Density, mean nearest-neighbour distance and formation energy for crystals of space group P4/mmm that contain platinum

The table lists the density, mean nearest-neighbour distance and formation energy of 12 crystals of space group P4/mmm that contain platinum, calculated with SevenNet-0 in SevenNet 0.13.0. Mean atomic mass: taken from the formula, not from the calculations.

```
crystal    density (g/cm³)  mean atomic mass (u)  mean nearest-neighbour distance (Å)  formation energy (eV/atom)
NiPt2W                18.1                 158.2                                 2.73                       -0.26
NiPt6Si               17.8                 157.2                                 2.74                       -0.21
FeHgPt2               16.6                 161.6                                 2.68                        0.02
Ga2Pt8Te              16.5                 166.2                                 2.76                       -0.34
MnPt                  13.7                 125.0                                 2.72                       -0.36
Fe5Ni2Pt3             12.7                  98.2                                 2.59                       -0.13
Mn2FePt               11.5                  90.2                                 2.54                       -0.14
Fe3Co2Pt              10.9                  80.1                                 2.51                       -0.09
FeNi6Pt               10.8                  75.4                                 2.49                        0.00
MnCo6Pt               10.8                  75.5                                 2.51                        0.00
In6Pt                  8.2                 126.3                                 2.94                       -0.19
Ti6PdPt                7.5                  73.6                                 2.82                       -0.47
```

Mean nearest-neighbour distance and formation energy mostly run opposite: a larger mean nearest-neighbour distance usually means a lower formation energy. An exception: the mean nearest-neighbour distance of In6Pt is larger than that of MnPt (2.94 Å against 2.72 Å), but its formation energy is higher (-0.19 eV/atom against -0.36 eV/atom). A further counterexample is FeHgPt2 compared with Fe3Co2Pt. Its mean nearest-neighbour distance is larger (2.68 Å against 2.51 Å), and its formation energy is nevertheless higher (0.02 eV/atom against -0.09 eV/atom).